Results for crystals of space group R-3m that contain zinc: band gaps

For 7 crystals of space group R-3m that contain zinc, band gaps were calculated with LDA using VASP. The results are given below. Structures used in these calculations had been relaxed with PBEsol. The mean atomic mass follows from the chemical formula and is therefore not an output of the calculations.

| crystal | mean atomic mass (u) | band gap (eV) |
|---|---|---|
| ZnCoO2 | 39 | 0.00 |
| Ti3Zn2O8 | 31 | 1.81 |
| Mg3Zn2O5 | 28 | 2.42 |
| Zn2HgO3 | 63 | 0.41 |
| ZnCrTe2 | 93 | 0.00 |
| MgZnO2 | 30 | 2.62 |
| Lu2Zn17 | 77 | 0.00 |

Crystals with a larger band gap mostly have a lower mean atomic mass. The tendency does not hold for Zn2HgO3 compared with ZnCoO2. Although the band gap of Zn2HgO3 is larger (0.41 eV against 0.00 eV), its mean atomic mass, 63 u, is higher than the 39 u of ZnCoO2.